The density and mean nearest-neighbour distance of crystals that contain oxygen

The table covers 9 crystals that contain oxygen. Its columns give the density and mean nearest-neighbour distance, as calculated with PBE+SOC in the unnamed plane-wave code. The column for mean atomic mass is taken from the formula of each crystal. It is not a calculated result.

| crystal | structure | mean atomic mass (u) | density (g/cm³) | mean nearest-neighbour distance (Å) |
|---|---|---|---|---|
| AlGaO3 | R32 | 29 | 5.11 | 1.91 |
| In2Sn2O7 | Fd-3m | 53 | 6.90 | 2.11 |
| Si2GeO6 | C2 | 25 | 3.04 | 1.64 |
| Zr3TiO8 | I-42m | 37 | 5.50 | 1.99 |
| Hf3TiO8 | I-42m | 59 | 8.81 | 1.98 |
| In2Ge2O7 | Fd-3m | 44 | 6.72 | 1.97 |
| KTi2BiO6 | Fm-3m | 44 | 6.03 | 2.13 |
| LaAgO2 | R-3m | 70 | 5.87 | 2.15 |
| In2Si2O7 | Fd-3m | 36 | 6.09 | 1.88 |

Most crystals with a higher density also show a higher mean atomic mass. Compare In2Ge2O7 and LaAgO2. The density is 6.72 g/cm³ for In2Ge2O7 and 5.87 g/cm³ for LaAgO2. The mean atomic mass is 44 u for In2Ge2O7 and 70 u for LaAgO2. So In2Ge2O7 has the higher density but the lower mean atomic mass. The density of LaAgO2 is below that of In2Ge2O7, even though LaAgO2 has the heavier atoms. This follows from the volume per atom. For LaAgO2 it is 19.730 Å³, and for In2Ge2O7 it is 10.937 Å³. The larger volume more than makes up for the higher mass. Of the crystals in the table, Hf3TiO8 has the highest density, at 8.81 g/cm³. Si2GeO6 has the lowest, at 3.04 g/cm³. Only one element changes in the series In2Si2O7 6.09 g/cm³, In2Ge2O7 6.72 g/cm³, In2Sn2O7 6.90 g/cm³. Each step down the group raises the density.